### Crystals of space group Fmm2 that contain zinc, calculated lattice parameter c, lattice parameter b, transverse speed of sound and mean nearest-neighbour distance

Below are lattice parameter c, lattice parameter b, transverse speed of sound and mean nearest-neighbour distance for 9 crystals of space group Fmm2 that contain zinc. These are calculated values, obtained with PBEsol in the unnamed code.

```
crystal         c (Å)    b (Å)  transverse speed of sound (km/s)  mean nearest-neighbour distance (Å)
ThLa3Zn2      11.1747  11.1237                              1.57                               3.0105
Th3LaZn2      10.7069  10.6898                              1.64                               3.0053
Mg2ZnHgTe2S2  11.7789   8.6164                              1.84                               2.4840
TiZnCu2Se2S2  10.6739   7.7024                              1.90                               2.3003
ZnAg2GeSe2S2  12.0017   7.8826                              1.91                               2.3605
ZnCu2PbSe2S2  11.0899   7.9179                              1.92                               2.3508
Zn2AlAgS2O2    9.3083   7.5046                              2.27                               2.0387
ZnCu2SnSe2S2  11.0540   7.8262                              2.29                               2.3312
Zn2AlAgSe2S2  10.9278   7.9611                              2.33                               2.3472
```

Where the mean nearest-neighbour distance is larger, the lattice parameter b is mostly larger too. ZnAg2GeSe2S2 and Zn2AlAgSe2S2 go against this tendency. ZnAg2GeSe2S2 has the larger mean nearest-neighbour distance of the two (2.3605 Å against 2.3472 Å). Yet its lattice parameter b is smaller: 7.8826 Å against 7.9611 Å. The lattice parameter b ranges from 7.5046 Å for Zn2AlAgS2O2 to 11.1237 Å for ThLa3Zn2.